# Point defects in crystals that contain nitrogen and their calculated maximum gap near the Fermi level, distance to the site's neighbours and substitution energy

Below, maximum gap near the Fermi level, distance to the site's neighbours and substitution energy for 18 point defects in crystals that contain nitrogen. All of it was calculated in VASP 6.6.1 at the PBEsol level.

```
crystal,crystal structure,defect,max. gap near the Fermi level (eV),mean distance to neighbours (Å),substitution energy (eV)
Y2InN3,I4/mmm,"Sn-doped, cell of 30 atoms",0.69,2.3509,0.655
Sc2AlN3,P-3m1,"Zn-doped, cell of 24 atoms",0.55,2.1911,3.874
KNa2BN2,I4/mmm,"Pb-doped, cell of 30 atoms",1.33,2.6637,2.782
Ge3N4,I-43d,"B-doped, cell of 28 atoms",1.87,1.5975,0.191
MgSiN2,R-3m,"Zn-doped, cell of 28 atoms",3.88,2.1672,2.240
Sc3Al2GaN6,Cm,"In-doped, cell of 24 atoms",2.71,2.1381,2.885
AlGa5N6,R3,"P-doped, cell of 48 atoms",1.94,2.2076,2.405
GaAl3N4,P-43m,"O-doped, cell of 32 atoms",2.95,1.9811,-0.659
Al3GaIn2N6,Cm,"Zr-doped, cell of 36 atoms",1.67,2.0694,-1.895
GaNO4,I-4,"Ge-doped, cell of 24 atoms",1.66,1.7999,1.367
Al2GaInN4,Pm,"Ge-doped, cell of 32 atoms",1.50,1.8874,1.735
Ga3AlN4,Pm,"Pb-doped, cell of 32 atoms",1.32,2.2586,5.950
BN,wurtzite,"C-doped, cell of 48 atoms",4.57,1.5766,4.733
YScIn2N4,R3m,"Zr-doped, cell of 32 atoms",0.85,2.2731,-0.068
Si3Ge3N8,Imm2,"Bi-doped, cell of 28 atoms",0.68,2.1076,4.739
Al6P5N,P31m,"C-doped, cell of 36 atoms",1.43,1.9824,2.064
InAlN2,R3m,"Se-doped, cell of 28 atoms",0.56,2.4519,2.786
Al2GaN3,Cmc2_1,"C-doped, cell of 36 atoms",2.76,1.9616,4.557
```

The highest substitution energy belongs to Pb-doped Ga3AlN4, at 5.950 eV, and the lowest substitution energy to Zr-doped Al3GaIn2N6, at −1.895 eV. In this table, substitution energy and maximum gap near the Fermi level show no clear relation. With substitution energy values of 4.733 eV and 4.739 eV, C-doped BN and Bi-doped Si3Ge3N8 are close. Their maximum gaps near the Fermi level, 4.57 eV and 0.68 eV, are far apart. All defects here are neutral. Their energies are for atoms exchanged with the pure elements.